Crystals that contain strontium: band gaps

This log entry collects the band gaps of 8 crystals that contain strontium, calculated at the rSCAN level in VASP 6.6.1. For the structures, a prior PBEsol relaxation was used. The mean atomic mass follows from the formula alone and is not an output of the runs.

```
crystal    structure  mean atomic mass (u)  band gap (eV)
Sr2HfSnO6       I4/m                  56.8            4.9
Sr3HfSnO7       I4mm                  56.0            3.7
Sr2HfTiO6     P4/mcc                  49.8            3.1
SrSnO3      P6_3/mmc                  50.9            2.8
Sr2HfPbO6     P4/mmm                  65.7            1.2
SrSnS3      P6_3/mmc                  60.5            0.2
Sr2ZrNbO6     P4/mmm                  45.5            0.0
SrTi2PbS6     P4/mmm                  58.3            0.0
```

Across these crystals, band gap and mean atomic mass do not follow each other in any evident way. Mean band gap: 3.2 eV for the 4 crystals that contain hafnium, 0.8 eV for all others.